This table covers 16 films with (110) faces that contain nickel. For each, it gives the maximum atomic spin moment, mean nearest-neighbour distance and work function, calculated with PBEsol in the unnamed code.

| crystal | crystal structure | film | max. spin moment of an atom (μB) | mean nearest-neighbour distance (Å) | work function (eV) |
|---|---|---|---|---|---|
| MnFeNiPt(110) | P4mm | 9.5 Å | 3.897 | 2.4674 | 4.8 |
| Mn2NiPd(110) | P4/mmm | 6.1 Å | 3.784 | 2.4910 | 4.6 |
| VMnNiPd(110) | – | 8 Å, V at the surface | 3.397 | 2.4690 | 4.6 |
| Fe5Ni4Pt(110) | P4/mmm | 7.2 Å | 2.959 | 2.4363 | 4.8 |
| FeNi2(110) | I4/mmm | 5.2 Å | 2.956 | 2.4303 | 4.9 |
| FeCo2Ni3(110) | P4mm | 6.9 Å | 2.907 | 2.3884 | 4.8 |
| FeNi(110) | P4/mmm | 7.0 Å | 2.876 | 2.4295 | 4.7 |
| Fe5CoNi4(110) | P2/m | 4.3 Å | 2.840 | 2.3511 | 4.6 |
| Fe5Co4Ni(110) | P4/mmm | 4.0 Å | 2.828 | 2.3362 | 4.9 |
| Fe2Co3Ni(110) | Pmm2 | 4.0 Å | 2.750 | 2.3645 | 5.0 |
| Fe2CoNiB2(110) | Fmm2 | 5.3 Å | 2.553 | 2.0329 | 4.6 |
| CoNiPtRu(110) | P4mm | 5.6 Å | 1.477 | 2.4906 | 5.2 |
| Ni3Pd(110) | Pmmm | 8.3 Å | 0.793 | 2.4401 | 5.2 |
| In2CoNi(110) | P4/mmm | 6.6 Å | 0.625 | 2.6208 | 4.6 |
| Ni4Ag3Au11(110) | – | 8 Å, Ni at the surface | 0.392 | 2.5726 | 4.8 |
| Al6Ni5Cu4Ru5(110) | – | 10 Å, Cu at the surface | 0.122 | 2.4560 | 5.0 |

We find no clear link between maximum atomic spin moment and mean nearest-neighbour distance in these crystals. For mean nearest-neighbour distance, In2CoNi(110) stands at the top with 2.6208 Å. Fe2CoNiB2(110) stands at the bottom with 2.0329 Å.